The table lists the surface energy, band gap and density of states near the Fermi level of 11 films with (11-20) faces, calculated with r2SCAN in the unnamed plane-wave code.

| crystal | crystal structure | film | surface energy (J/m²) | band gap (eV) | DOS within 0.2 eV of the Fermi level (states/eV per atom) |
|---|---|---|---|---|---|
| V6Mo(11-20) | R-3 | 11.1 Å | 3.09 | 0.000 | 1.43 |
| ScTe(11-20) | NiAs type | 6.1 Å | 0.79 | 0.000 | 0.70 |
| LaNiSnH2(11-20) | P6_3/mmc | 6.7 Å | 1.25 | 0.000 | 0.53 |
| Co2NiSi6(11-20) | P-3m1 | 5.6 Å | 1.86 | 0.000 | 0.48 |
| LaAlSi2(11-20) | P-3m1 | 10.4 Å | 0.96 | 0.000 | 0.32 |
| TiTaC(11-20) | P3m1 | 7.6 Å | 3.18 | 0.000 | 0.66 |
| TaN(11-20) | WC type | 7.4 Å | 3.46 | 0.000 | 0.49 |
| ZrHfNbN3(11-20) | P3m1 | 4.8 Å | 2.71 | 0.000 | 0.46 |
| Ti2CN(11-20) | R-3m | 4.5 Å | 3.60 | 0.000 | 0.38 |
| NbN(11-20) | WC type | 5.8 Å | 3.13 | 0.000 | 0.58 |
| MoN(11-20) | P6_3/mmc | 7.1 Å | 2.58 | 0.000 | 0.56 |

The surface energy is highest for Ti2CN(11-20), at 3.60 J/m², and lowest for ScTe(11-20), at 0.79 J/m². No clear trend connects density of states near the Fermi level with surface energy in this set. The mean surface energy is 3.10 J/m² among the 5 crystals that contain nitrogen and 1.85 J/m² among the rest.